The table below lists the effective electron mass and volume per atom of 14 crystals that contain nitrogen, all calculated with r2SCAN in the unnamed code.

| crystal | structure | electron mass (mₑ) | volume per atom (Å³) |
|---|---|---|---|
| Y2Sc3AlN6 | C2/m | 0.28 | 12.01 |
| Al2InN3 | P6_3mc | 0.24 | 12.05 |
| Sc2AlIn2N5 | R3m | 0.64 | 11.27 |
| YGa2N3 | P3m1 | 0.17 | 13.52 |
| Al2Ga4P5N | C2 | 0.20 | 18.40 |
| LaZrNO2 | Pmma | 0.56 | 14.44 |
| GaIn4N5 | R-3m | 0.10 | 11.97 |
| Sc4GaN5 | I4/mmm | 0.26 | 11.05 |
| Sc5GaN6 | C2/m | 0.28 | 11.08 |
| AlCdNO | Pmc2_1 | 0.24 | 12.75 |
| Ga5AsP3N | Imm2 | 0.12 | 18.63 |
| Ti2N2O | Cmc2_1 | 0.91 | 16.36 |
| LaHfNO2 | Pmma | 0.58 | 14.12 |
| B6AsN5 | Cm | 0.44 | 7.08 |

There is no clear trend linking effective electron mass to volume per atom among these crystals. Sc2AlIn2N5 and Sc5GaN6 have nearly the same volume per atom (11.27 Å³ and 11.08 Å³) but clearly different values of effective electron mass: 0.64 mₑ and 0.28 mₑ. Ti2N2O has the largest effective electron mass in the table at 0.91 mₑ, and GaIn4N5 the smallest at 0.10 mₑ. Mean effective electron mass: 0.57 mₑ for the 4 crystals that contain oxygen, 0.27 mₑ for all others. Whether all of these crystals can be made is not something these calculations show. A few exist only on paper.